### Computed elastic constant C44, c-axis product of resistivity and mean free path and Young's modulus across crystals of space group P6_3/mmc

The table lists elastic constant C44, c-axis product of resistivity and mean free path and Young's modulus for 12 crystals of space group P6_3/mmc, all calculated with PBEsol in the unnamed plane-wave code.

```
crystal  C44 (GPa)  c-axis product of resistivity and mean free path (×10⁻¹⁶ Ω m²)  Young's modulus (GPa)
Sc2Ge        55.77                                                            5.58                    104
Au           19.43                                                            9.06                     76
Al2Re       164.42                                                           32.10                    137
Ti2In        50.83                                                            5.93                    139
SrRhAs       28.53                                                           47.31                     83
LiLaSi       47.56                                                           72.12                    103
NaIn2         8.26                                                            8.68                     31
Y            23.75                                                           10.09                     65
LaZnSi       63.76                                                           19.37                    148
Ag           30.18                                                            8.77                     97
Ti2Zn        56.45                                                            5.75                    130
OsB2        226.50                                                           10.59                    494
```

Range of c-axis product of resistivity and mean free path: from 5.58 ×10⁻¹⁶ Ω m² for Sc2Ge up to 72.12 ×10⁻¹⁶ Ω m² for LiLaSi. The c-axis product of resistivity and mean free path does not follow the elastic constant C44 in any obvious way across these crystals.